The table below lists the mean nearest-neighbour distance, minimum optical phonon frequency and maximum zone-centre phonon frequency without LO shift of 9 crystals that contain vanadium, as calculated with r2SCAN in the unnamed code.

\begin{tabular}{lrrr}
\hline
crystal & mean nearest-neighbour distance (Å) & min. optical phonon at Γ (cm⁻¹) & max. phonon at Γ, no LO shift (cm⁻¹) \\
\hline
V3Pb (Pm-3n) & 2.569 & 66.7 & 238 \\
Ti3VSi2Ge2 (Pmmm) & 2.573 & 59.9 & 369 \\
V3Co (Pm-3n) & 2.376 & 171.2 & 379 \\
VMoN2 (Imm2) & 2.112 & 262.2 & 643 \\
VWN2 (Imm2) & 2.112 & 235.7 & 654 \\
TaVN2 (Imm2) & 2.116 & 282.9 & 664 \\
HfVN2 (Pmmn) & 2.137 & 138.3 & 682 \\
Ta2VN3 (P-6) & 2.049 & 152.7 & 693 \\
Ta2VC3 (Immm) & 2.168 & 131.6 & 704 \\
\hline
\end{tabular}

For most entries, a higher minimum optical phonon frequency is accompanied by a smaller mean nearest-neighbour distance. This does not hold for TaVN2 and Ta2VN3. The minimum optical phonon frequency of TaVN2 is higher (282.9 cm⁻¹ against 152.7 cm⁻¹), but its mean nearest-neighbour distance is larger (2.116 Å against 2.049 Å). A further exception is given by V3Co and HfVN2. The higher minimum optical phonon frequency is found for V3Co (171.2 cm⁻¹ against 138.3 cm⁻¹), yet its mean nearest-neighbour distance (2.376 Å) is larger than that of HfVN2 (2.137 Å). The mean nearest-neighbour distance ranges from 2.049 Å for Ta2VN3 to 2.573 Å for Ti3VSi2Ge2.